Debye temperature, longitudinal speed of sound, volume per atom and maximum zone-centre phonon frequency without LO shift of 9 crystals of space group Cc, from SevenNet-l3i5 calculations in SevenNet 0.13.0.

| crystal | elastic Debye temperature (K) | longitudinal speed of sound (km/s) | volume per atom (Å³) | max. phonon at Γ, no LO shift (cm⁻¹) |
|---|---|---|---|---|
| BiSbTe3 | 90.33 | 1.847 | 35.597 | 140 |
| ZrSiN2O | 479.92 | 7.593 | 15.748 | 947 |
| HfSiN2O | 406.56 | 6.255 | 15.335 | 946 |
| TiSiN2O | 538.61 | 7.912 | 14.419 | 932 |
| Ga2CdO4 | 277.72 | 4.167 | 13.970 | 712 |
| HfWO5 | 360.67 | 4.519 | 12.739 | 916 |
| Mg2SiGeO6 | 563.45 | 6.897 | 11.746 | 977 |
| VWO5 | 446.96 | 5.223 | 11.745 | 948 |
| SiCO4 | 621.51 | 6.412 | 11.005 | 1246 |

SiCO4 tops the table in maximum zone-centre phonon frequency without LO shift with 1246 cm⁻¹, and BiSbTe3 comes last with 140 cm⁻¹. Crystals with a higher Debye temperature mostly have a higher maximum zone-centre phonon frequency without LO shift. Against the trend, TiSiN2O has a higher Debye temperature than VWO5, 538.61 K against 446.96 K, while its maximum zone-centre phonon frequency without LO shift of 932 cm⁻¹ is lower than the 948 cm⁻¹ of VWO5. Crystals that contain silicon (5 of them) average 1010 cm⁻¹ in maximum zone-centre phonon frequency without LO shift, against 679 cm⁻¹ for the others. TiSiN2O 932 cm⁻¹, ZrSiN2O 947 cm⁻¹, HfSiN2O 946 cm⁻¹: only one element changes, down a group, and maximum zone-centre phonon frequency without LO shift does not move one way only.